Listed here are 12 films that contain rhodium with their net spin moment per atom and work function, as calculated with PBE in SIESTA.

| crystal | crystal structure | film | net moment per atom (μB) | work function (eV) |
|---|---|---|---|---|
| Zr2Fe3Rh5(110) | – | 11 Å, Zr at the surface | 1.198 | 3.485 |
| Mg2Fe3Rh5(110) | – | 11 Å, Mg at the surface | 1.363 | 3.801 |
| In2Fe3Rh5(110) | – | 11 Å, In at the surface | 1.323 | 4.071 |
| CuRh2(101) | I4/mcm | 3.7 Å | 0.000 | 4.428 |
| CoRh(10-10) | R-3m | 4.6 Å | 1.408 | 4.526 |
| Al2CoRh(110) | P4/mmm | 4.2 Å | 0.197 | 4.528 |
| FeRh(110) | – | 11 Å, Fe at the surface | 2.134 | 4.557 |
| Ni2Rh3(100) | C2/m | 3.8 Å | 0.709 | 4.569 |
| Fe2CoRh(001) | Cmcm | 6.2 Å | 2.175 | 4.583 |
| Co4Rh(10-10) | – | 11 Å, Rh at the surface | 1.520 | 4.667 |
| PtRh(111) | – | 9 Å, Rh at the surface | 0.540 | 5.009 |
| Co2Rh(0001) | – | 12 Å, Rh at the surface | 1.283 | 5.120 |

No crystal here exceeds the net spin moment per atom of Fe2CoRh(001), which is 2.175 μB, and none falls below that of CuRh2(101), which is 0.000 μB. Sorting the crystals by net spin moment per atom brings no clear order into their work function. Taking only the 5 crystals that contain iron, I get a mean net spin moment per atom of 1.639 μB. For the rest the mean is 0.808 μB.